Table of Poisson's ratio, mean nearest-neighbour distance, bulk modulus and Debye temperature for crystals of space group P3m1

The table below lists the Poisson's ratio, mean nearest-neighbour distance, bulk modulus and Debye temperature of 18 crystals of space group P3m1, all calculated with MACE-MPA-0 in MACE.

```
crystal      Poisson's ratio  mean nearest-neighbour distance (Å)  bulk modulus (GPa)  elastic Debye temperature (K)
CuAgIrMo               0.351                               2.6931               153.7                            272
Cd4Hg2Te5S             0.340                               2.7998                34.0                            146
Al5GaAs3N3             0.346                               2.0812               105.9                            396
Cd6TeSe4S              0.347                               2.6868                39.3                            172
GaB2As2P               0.284                               2.0741                99.0                            429
TaCrMo2N4              0.303                               2.1505               356.9                            622
NiCu2Ir                0.335                               2.5424               194.5                            346
Zn2Cd4Se5S             0.341                               2.5670                46.1                            199
CoPdPt                 0.330                               2.6248               207.4                            329
CuAgIrRu               0.332                               2.6597               169.2                            300
AlGaTlP3               0.332                               2.4109                77.6                            292
MgZn5TeS5              0.345                               2.3985                56.8                            264
Mg3HgSeS3              0.352                               2.5102                51.3                            244
Al5BSb6                0.311                               2.5854                57.5                            263
MgZn3Cd2O6             0.376                               2.0265               106.2                            323
Sr3ZrTiRuO9            0.289                               2.1393               151.5                            520
Al2InAs3               0.320                               2.4983                67.2                            287
ScZrAl                 0.236                               2.8728                81.1                            415
```

Crystals with a higher Debye temperature tend to have a higher bulk modulus as well. An exception is GaB2As2P: its Debye temperature (429 K) is higher than that of CuAgIrRu (300 K), yet its bulk modulus, 99.0 GPa, is lower than that of CuAgIrRu (169.2 GPa). Splitting the table into the 5 crystals that contain sulfur and the rest gives mean values of bulk modulus of 45.5 GPa and 140.6 GPa, respectively. Across the table, the bulk modulus ranges from 34.0 GPa for Cd4Hg2Te5S to 356.9 GPa for TaCrMo2N4.